Calculated mean nearest-neighbour distance and minimum direct gap of crystals that contain oxygen

The table below lists the mean nearest-neighbour distance and minimum direct gap of 7 crystals that contain oxygen, calculated with LDA in the unnamed code.

```
crystal             mean nearest-neighbour distance (Å)  minimum direct gap (eV)
ZnO (wurtzite)                                   1.9437                      0.8
CaCo2O4 (spinel)                                 1.9351                      1.0
WO3 (P6/mmm)                                     1.8895                      1.4
WBi2O6 (Aea2)                                    1.9871                      1.7
Sr2ZrTiO6 (P4/mmm)                               2.1121                      2.0
HfPbO3 (P4mm)                                    2.1148                      2.6
LuScO3 (R-3c)                                    1.9906                      2.9
```

On the whole, the mean nearest-neighbour distance follows the minimum direct gap: where the minimum direct gap is larger, the mean nearest-neighbour distance is usually larger too. An exception is WO3: its minimum direct gap (1.4 eV) is larger than that of ZnO (0.8 eV), yet its mean nearest-neighbour distance (1.8895 Å) is smaller than that of ZnO (1.9437 Å). Of the crystals listed, LuScO3 has the largest minimum direct gap, at 2.9 eV, while ZnO has the smallest, at 0.8 eV.